We calculated mean nearest-neighbour distance and minimum direct gap for 12 crystals that contain cadmium. The runs used PW91 in GPAW 26.7.0. Results are in the table. The calculations do not give the mean atomic mass. The formula fixes it.

| crystal | structure | mean nearest-neighbour distance (Å) | mean atomic mass (u) | minimum direct gap (eV) |
|---|---|---|---|---|
| Ga2CdO4 | spinel | 2.061 | 45 | 1.6 |
| CdS | wurtzite | 2.558 | 72 | 1.1 |
| ZnCd3Te4 | P3m1 | 2.784 | 114 | 0.6 |
| In2CdO4 | spinel | 2.209 | 58 | 1.0 |
| SrCdF4 | P4/mmm | 2.421 | 46 | 4.1 |
| CsCdF3 | cubic perovskite | 2.455 | 60 | 4.3 |
| Al2CdS4 | spinel | 2.457 | 42 | 2.5 |
| ZnCdTe2 | P-4m2 | 2.726 | 108 | 0.7 |
| ZnCd3S4 | P3m1 | 2.480 | 66 | 1.2 |
| ZnCd3Se4 | P3m1 | 2.600 | 90 | 0.5 |
| Sc2CdO4 | spinel | 2.139 | 38 | 2.8 |
| CdS | zinc blende | 2.559 | 72 | 1.0 |

The mean nearest-neighbour distance ranges from 2.061 Å for Ga2CdO4 to 2.784 Å for ZnCd3Te4. The trend is positive. Crystals whose mean atomic mass is higher usually show a larger mean nearest-neighbour distance. In2CdO4 and Al2CdS4 do not fit. With 58 u against 42 u, In2CdO4 has the higher mean atomic mass. Its mean nearest-neighbour distance, 2.209 Å, is nonetheless smaller than that of Al2CdS4, 2.457 Å. The mean nearest-neighbour distance increases step by step down the group: ZnCd3S4 2.480 Å, ZnCd3Se4 2.600 Å, ZnCd3Te4 2.784 Å.